# Basal-plane Drude plasma energy and minimum optical phonon frequency for crystals of space group P4/nmm

Below are basal-plane Drude plasma energy and minimum optical phonon frequency of 18 crystals of space group P4/nmm, all computed with PBEsol in the unnamed code.

| crystal | basal-plane Drude plasma energy (eV) | min. optical phonon at Γ (cm⁻¹) |
|---|---|---|
| TaVSi | 4.31 | 112.63 |
| TiTaSi | 4.69 | 134.63 |
| TaWGe | 4.86 | 80.19 |
| TaRuGe | 4.37 | 95.63 |
| ZrWN | 4.51 | 24.28 |
| TiPdSi | 5.85 | 123.02 |
| NbSiC | 6.98 | 113.75 |
| TiWN | 6.22 | 57.68 |
| TaNb | 8.30 | 103.23 |
| NaSiSn | 6.38 | 60.19 |
| HfNbN | 5.14 | 121.28 |
| Cu2Ag | 7.82 | 58.92 |
| NiPtGe | 3.63 | 73.19 |
| ZrAg | 4.70 | 128.83 |
| AgPt | 6.73 | 81.35 |
| HfTiSi | 4.17 | 108.33 |
| NbAlC | 6.36 | 123.94 |
| TaVGe | 4.02 | 85.28 |

Of all entries, TaNb has the highest basal-plane Drude plasma energy (8.30 eV) and NiPtGe the lowest (3.63 eV). The minimum optical phonon frequency does not follow the basal-plane Drude plasma energy in any clear way. Averaged over the 4 crystals that contain germanium, the basal-plane Drude plasma energy is 4.22 eV. Over the remaining crystals it is 5.87 eV. The basal-plane Drude plasma energy of NaSiSn (6.38 eV) is close to that of NbAlC (6.36 eV). Their minimum optical phonon frequencies, 60.19 cm⁻¹ and 123.94 cm⁻¹, are not.